This table gives the volume per atom and density for 10 crystals that contain phosphorus. The values come from calculations with MACE-MPA-0, done in MACE 0.3.16. The mean atomic mass in the table was not calculated. It is taken from the formula.

\begin{tabular}{lrrrr}
\hline
crystal & structure & mean atomic mass (u) & volume per atom (Å³) & density (g/cm³) \\
\hline
GaAu5P & P4/mmm & 155.08 & 18.251 & 14.11 \\
Pd16SbPI2 & I-4 & 105.46 & 17.242 & 10.16 \\
InCd2P & Cmcm & 92.65 & 25.951 & 5.93 \\
BaFe2P2 & I4/mmm & 62.19 & 18.183 & 5.68 \\
In4Sb2PN & R3m & 93.47 & 27.875 & 5.57 \\
AlGa2InP3N & Pm & 48.52 & 19.345 & 4.17 \\
CdP2 & Pna2\_1 & 58.12 & 23.650 & 4.08 \\
Al2AsP & Cc & 39.96 & 21.942 & 3.02 \\
Al4GaP5 & R3m & 33.25 & 20.735 & 2.66 \\
Al2PCl & Pmn2\_1 & 30.10 & 27.276 & 1.83 \\
\hline
\end{tabular}

In most cases, a higher density goes with a higher mean atomic mass. Compare InCd2P with In4Sb2PN. The density is higher for InCd2P (5.93 g/cm³) than for In4Sb2PN (5.57 g/cm³). Still, the mean atomic mass of InCd2P is lower, at 92.65 u against 93.47 u. In4Sb2PN is less dense than InCd2P, although its atoms are heavier. Its atoms take up more room: 27.875 Å³ against 25.951 Å³. This explains the difference, since density is mean atomic mass over volume per atom.